### Results for silicon-doped crystals: distance to the site's neighbours and change in volume per atom

For 18 silicon-doped crystals, the table gives the distance to the site's neighbours and change in volume per atom, all calculated in the chgnet package at the CHGNet 0.3.0 level.

| crystal | crystal structure | defect | mean distance to neighbours (Å) | change in volume (%) |
|---|---|---|---|---|
| MgAuSb | I-4m2 | Si-doped, −2% biaxial strain in the (001) plane, cell of 24 atoms | 2.5859 | −2.0 |
| ScGaIn2O6 | R3 | Si-doped, cell of 40 atoms | 1.8545 | −0.9 |
| GaP | wurtzite | Si-doped, cell of 36 atoms | 2.2787 | −0.7 |
| SrO | rock salt | Si-doped, cell of 32 atoms | 2.9106 | 5.8 |
| Mg3BN3 | P4/mmm | Si-doped, cell of 56 atoms | 1.6504 | 1.0 |
| AlGaInP3 | P3m1 | Si-doped, cell of 24 atoms | 2.3007 | −0.8 |
| Zn2SnO4 | Imma | Si-doped, cell of 28 atoms | 1.8506 | −4.3 |
| AlGa2As3 | Cmc2_1 | Si-doped, cell of 24 atoms | 2.4480 | 0.0 |
| BP | wurtzite | Si-doped, cell of 36 atoms | 2.0532 | 0.7 |
| Ga3In2Sb5 | C2 | Si-doped, cell of 30 atoms | 2.6257 | −0.4 |
| AlAs | zinc blende | Si-doped, cell of 54 atoms | 2.3931 | −0.6 |
| GaInAsP | R3m | Si-doped, cell of 28 atoms | 2.3398 | −0.3 |
| LaYAl2O6 | R32 | Si-doped, cell of 40 atoms | 1.8337 | −0.1 |
| Li2CN2 | I4/mmm | Si-doped, cell of 45 atoms | 1.7534 | 4.7 |
| InAlN2 | P3m1 | Si-doped, +1.5% biaxial strain in the (0001) plane, cell of 36 atoms | 1.7982 | −2.1 |
| In2S3 | R-3c | Si-doped, cell of 30 atoms | 2.3323 | −2.2 |
| ZrSn3O8 | Immm | Si-doped, cell of 24 atoms | 1.8754 | −4.8 |
| Al2GaB2N5 | R3m | Si-doped, cell of 40 atoms | 1.7446 | −0.6 |

There is no clear connection between the change in volume per atom and the distance to the site's neighbours for these crystals. The change in volume per atom ranges from −4.8 % for Si-doped ZrSn3O8 up to 5.8 % for Si-doped SrO.